Below are calculated density and volume per atom for 7 elemental crystals. The calculations used PBE and ran in the unnamed plane-wave code.

```
crystal  structure  density (g/cm³)  volume per atom (Å³)
Sb              Cm             5.75                 35.14
Pd           Pm-3n            11.21                 15.76
V            P-6m2             6.11                 13.86
Cd           P-3m1             8.08                 23.10
Sb          P4/mmm             6.72                 30.07
Si          P3_221             3.01                 15.48
Cr           Pm-3n             7.38                 11.70
```

The density and the volume per atom vary here without a clear connection. The rule is simple. Density equals the mean atomic mass divided by the volume per atom. With mass in u and volume in Å³, a factor of 1.6605 turns the result into g/cm³. At the top for volume per atom stands Sb (Cm), with 35.14 Å³. At the bottom stands Cr, with 11.70 Å³.